# Calculated band gaps in crystals of space group R-3c

Here 7 crystals of space group R-3c are listed with band gaps. These values were calculated in GPAW 26.7.0 with HSE06@PBE. These calculations start from structures relaxed with PBEsol. The column of mean atomic mass needs no calculation. The formula fixes it.

| crystal | mean atomic mass (u) | band gap (eV) |
|---|---|---|
| YAlSe3 | 71 | 1.546 |
| GaCl3 | 44 | 2.932 |
| YAlS3 | 42 | 2.393 |
| YGaO3 | 41 | 5.764 |
| ZnGeO3 | 37 | 3.359 |
| YAlO3 | 33 | 7.050 |
| Al2O3 | 20 | 7.978 |

In most pairs of crystals, the one with the larger band gap has the lower mean atomic mass. The tendency fails for GaCl3 and YAlS3. The band gap is 2.932 eV for GaCl3 and 2.393 eV for YAlS3. The mean atomic mass is 44 u for GaCl3 and 42 u for YAlS3, so that of GaCl3 is higher. In the table, 4 crystals contain oxygen. Their mean band gap is 6.038 eV, against 2.290 eV for the rest.